**Table of mean nearest-neighbour distance and ionisation energy for films that contain tin**

Below are the mean nearest-neighbour distance and ionisation energy of 14 films that contain tin. These were computed, not measured. We used PBEsol as run in GPAW 26.7.0.

```
crystal	crystal structure	film	mean nearest-neighbour distance (Å)	ionisation energy (eV)
ZnSnTeC(11-20)	R3m	3.8 Å	2.1704	5.1
Cs2SnI6(111)	Fm-3m	13.3 Å	3.1134	5.6
Sn3N4(0001)	P6_3/m	3.4 Å	2.0117	6.1
GeSnTeSe(010)	Cm	8.4 Å	2.6969	4.5
Sn2SeS(100)	Pmn2_1	8.2 Å	2.6209	5.1
CdSnTe2(11-20)	R-3m	4.4 Å	2.8099	4.9
CdGeSnO4(010)	–	10 Å, Ge at the surface	2.0661	6.0
Sn2Pb3S5(010)	C2/m	8.8 Å	2.8051	4.1
Cu2SnS3(010)	Cc	17.2 Å	2.2873	5.0
CdSnTeSe(11-20)	R3m	6.4 Å	2.7162	4.9
CuAgSnSe3(010)	Cm	8.3 Å	2.4470	5.2
Mg2Sn(111)	antifluorite	7.8 Å	2.8586	3.5
SnSeS(110)	I4_1md	10.6 Å	2.5687	5.8
SnO2(110)	rutile	6.8 Å	2.0088	7.8
```

The ionisation energy was highest for SnO2(110) (7.8 eV) and lowest for Mg2Sn(111) (3.5 eV). Ionisation energy and mean nearest-neighbour distance tended to move in opposite directions. A higher ionisation energy usually came with a smaller mean nearest-neighbour distance. The tendency failed for Cs2SnI6(111) and GeSnTeSe(010). Cs2SnI6(111) had a higher ionisation energy (5.6 eV against 4.5 eV). But its mean nearest-neighbour distance of 3.1134 Å was larger than the 2.6969 Å of GeSnTeSe(010).